**A comparison of density, volume per atom and minimum direct gap across crystals that contain indium**

The density, volume per atom and minimum direct gap of 8 crystals that contain indium are given in the table below. None of these values is measured: each was calculated with PBE+D3 in GPAW.

| crystal | structure | density (g/cm³) | volume per atom (Å³) | minimum direct gap (eV) |
|---|---|---|---|---|
| GaInN2 | P-4m2 | 6.425 | 13.73 | 0.261 |
| AlIn3N4 | P3m1 | 6.174 | 14.37 | 0.230 |
| AlGa2InAs4 | P-4m2 | 4.893 | 24.64 | 0.337 |
| Al2InSb3 | P3m1 | 4.713 | 31.36 | 0.622 |
| InP | wurtzite | 4.700 | 25.75 | 0.645 |
| AlInAs2 | R3m | 4.690 | 25.81 | 0.498 |
| Al2InAs3 | P3m1 | 4.373 | 24.91 | 0.779 |
| Al2InP3 | P3m1 | 3.260 | 22.22 | 1.856 |

The minimum direct gap ranges from 0.230 eV for AlIn3N4 up to 1.856 eV for Al2InP3. Broadly speaking, the density falls as the minimum direct gap rises, though there are some exceptions. GaInN2 goes against this. Its minimum direct gap is larger than that of AlIn3N4 (0.261 eV against 0.230 eV), yet its density is higher (6.425 g/cm³ against 6.174 g/cm³). The minimum direct gap decreases steadily along the series Al2InP3 1.856 eV, Al2InAs3 0.779 eV, Al2InSb3 0.622 eV, in which a single element is swapped for the one below it in the periodic table.